The maximum zone-centre phonon frequency without LO shift and volume per atom of 8 crystals of two elements in this table come from PW91 calculations in SIESTA.

```
crystal	max. phonon at Γ, no LO shift (cm⁻¹)	volume per atom (Å³)
PbO2 (rutile)	569.54	15.33
NbC (rock salt)	519.24	11.33
ScAl2 (cubic Laves)	468.40	18.28
Mg3P2 (P-3m1)	334.43	20.11
CuIr (P4/mmm)	246.84	13.47
Mg2Sn (antifluorite)	202.15	26.54
PtSn (NiAs type)	181.11	21.06
YRh (CsCl type)	148.78	20.14
```

The maximum zone-centre phonon frequency without LO shift is highest for PbO2, at 569.54 cm⁻¹, and lowest for YRh, at 148.78 cm⁻¹. A lower maximum zone-centre phonon frequency without LO shift is mostly found in crystals whose volume per atom is larger. ScAl2 does not fit this trend. Its volume per atom is larger than that of CuIr (18.28 Å³ against 13.47 Å³), yet its maximum zone-centre phonon frequency without LO shift is higher (468.40 cm⁻¹ against 246.84 cm⁻¹). Mg2Sn and YRh likewise go against the tendency. The volume per atom of Mg2Sn is larger (26.54 Å³ against 20.14 Å³), and still its maximum zone-centre phonon frequency without LO shift is higher (202.15 cm⁻¹ against 148.78 cm⁻¹). For Mg3P2 and YRh the volume per atom is close, 20.11 Å³ and 20.14 Å³, while the maximum zone-centre phonon frequency without LO shift is clearly apart, 334.43 cm⁻¹ and 148.78 cm⁻¹.